The following entries cover 6 sheets that contain magnesium. Their ionisation energy, minimum direct gap and electron affinity are calculated values, obtained with PBEsol+D3(BJ) in GPAW 26.7.0. The geometries were taken from an earlier relaxation with PBE+D3(BJ).

| crystal | form | ionisation energy (eV) | minimum direct gap (eV) | electron affinity (eV) |
|---|---|---|---|---|
| MgGeBr6 | single layer | 6.932 | 1.495 | 5.442 |
| MgHgI4 | 2 layers | 6.161 | 1.772 | 4.397 |
| MgZnBr4 | 2 layers | 7.119 | 3.458 | 3.733 |
| MgCdCl4 | 3 layers | 7.856 | 3.877 | 3.979 |
| MgZnCl4 | 3 layers | 7.903 | 4.289 | 3.657 |
| Mg2BrCl3 | single layer | 8.162 | 5.784 | 2.379 |

Crystals with a larger electron affinity tend to have a smaller minimum direct gap, although the relation is not strict. One exception is MgCdCl4: its electron affinity of 3.979 eV is larger than the 3.733 eV of MgZnBr4, but its minimum direct gap, 3.877 eV, is larger than that of MgZnBr4, 3.458 eV. In this table the largest electron affinity belongs to MgGeBr6 (5.442 eV) and the smallest to Mg2BrCl3 (2.379 eV).